## Effective electron mass and band gap of crystals that contain selenium

The table below lists the effective electron mass and band gap of 11 crystals that contain selenium, calculated with r2SCAN in the unnamed plane-wave code. Before these calculations, the structures had been relaxed with a different method, rVV10. Unlike the other columns, the mean atomic mass comes from the chemical formula, not from the calculations. Not all of these crystals may be possible to make, and calculations of this kind cannot decide that. Some exist only on paper.

```
crystal       structure  electron mass (mₑ)  mean atomic mass (u)  band gap (eV)
ZrSn3Se8          P-3m1               0.407                 89.93          0.573
GeSnTeSe            R3m               0.223                 99.48          0.620
ScGeSnSbSe5        P3m1               0.613                 83.66          0.632
SnSe               Cmcm               0.218                 98.84          0.684
Ga4TeSeS2          P3m1               0.151                 68.70          0.692
Mo2SeS3            P3m1               0.658                 61.18          0.733
Mo4Te3Se4S           Pm               0.696                 92.88          0.748
W2SeS3             P3m1               0.453                 90.47          0.945
Hf3Se2S4          P-3m1               0.653                 91.29          0.966
Ge6Sn2TeSe6S         Cm               0.267                 81.67          0.978
GeSe               Pnma               0.276                 75.80          1.046
```

The band gap does not follow the effective electron mass in any clear way here. Compare Mo2SeS3 and Hf3Se2S4: the effective electron mass is almost equal (0.658 mₑ against 0.653 mₑ), while the band gap is 0.733 eV against 0.966 eV. The effective electron mass ranges from 0.151 mₑ for Ga4TeSeS2 up to 0.696 mₑ for Mo4Te3Se4S.